This table contains 10 arsenic-doped crystals with their change in volume per atom, substitution energy and distance to the site's neighbours, calculated with PET-MAD-S 1.6 in UPET.

```
crystal   crystal structure                      defect  change in volume (%)  substitution energy (eV)  mean distance to neighbours (Å)
Na4CaCS               P-6m2  As-doped, cell of 28 atoms                  1.85                       2.7                             2.90
Nb3Sb                 Pm-3n  As-doped, cell of 32 atoms                 -1.12                      -0.2                             2.89
Ga3SbS4              I4/mmm  As-doped, cell of 32 atoms                  1.38                       0.0                             2.68
GaIn2Sb3               Imm2  As-doped, cell of 30 atoms                 -1.46                      -0.1                             2.61
Cd3SeS2                P3m1  As-doped, cell of 36 atoms                 -0.02                       2.0                             2.56
TaSiC2                 P3m1  As-doped, cell of 32 atoms                  2.18                       2.2                             2.54
SiSn                   Ama2  As-doped, cell of 32 atoms                  0.64                      -0.6                             2.50
Si2Ge                  P3m1  As-doped, cell of 48 atoms                  0.37                       0.3                             2.47
NiSi2              fluorite  As-doped, cell of 24 atoms                  2.10                       1.2                             2.38
WSi2C3                 P3m1  As-doped, cell of 48 atoms                  2.78                       2.9                             2.18
```

Substitution energy: maximum 2.9 eV for As-doped WSi2C3, minimum -0.6 eV for As-doped SiSn. Crystals with a larger change in volume per atom tend to have a higher substitution energy. The tendency does not hold for As-doped Ga3SbS4 compared with As-doped Cd3SeS2. Although As-doped Ga3SbS4 has the larger change in volume per atom (1.38 %, against -0.02 % for As-doped Cd3SeS2), its substitution energy of 0.0 eV is lower than the 2.0 eV of As-doped Cd3SeS2. The tendency also fails for As-doped SiSn relative to As-doped GaIn2Sb3. With change in volume per atom values of 0.64 % and -1.46 %, As-doped SiSn has the larger change in volume per atom, whereas its substitution energy of -0.6 eV is lower than the value of -0.1 eV for As-doped GaIn2Sb3.